Ionisation energy and electron affinity for a set of sheets that contain tellurium

The following table gives ionisation energy and electron affinity for each of 12 sheets that contain tellurium, as calculated at the r2SCAN level in GPAW. Structural relaxation had been done separately, with PBE+D3(BJ), prior to the calculations reported here.

| crystal | form | ionisation energy (eV) | electron affinity (eV) |
|---|---|---|---|
| GaInTeSe | 2 layers | 5.250 | 3.7 |
| Ga2TeSe | 2 layers | 5.190 | 3.8 |
| GaTe | turned 180°, Te over a hollow | 5.031 | 3.9 |
| InTe | 2 layers | 5.229 | 3.9 |
| MoTeS | single layer | 5.282 | 4.0 |
| Sb2Te3 | 2 layers | 4.693 | 4.2 |
| CrSiTe3 | single layer | 5.089 | 4.3 |
| Sb2Te2Se | 3 layers | 4.664 | 4.3 |
| Bi2Te2S | single layer | 5.598 | 4.4 |
| Bi2Te2Se | 2 layers | 5.204 | 4.5 |
| Cr2SiGeTe6 | 2 layers | 5.147 | 4.5 |
| HfTeS | parallel, S over Te | 5.454 | 5.3 |

The largest electron affinity in the table belongs to HfTeS, at 5.3 eV, and the smallest to GaInTeSe, at 3.7 eV. The electron affinity does not follow the ionisation energy in any evident way for this set of crystals. The 3 crystals that contain gallium have a mean electron affinity of 3.8 eV, the others one of 4.4 eV.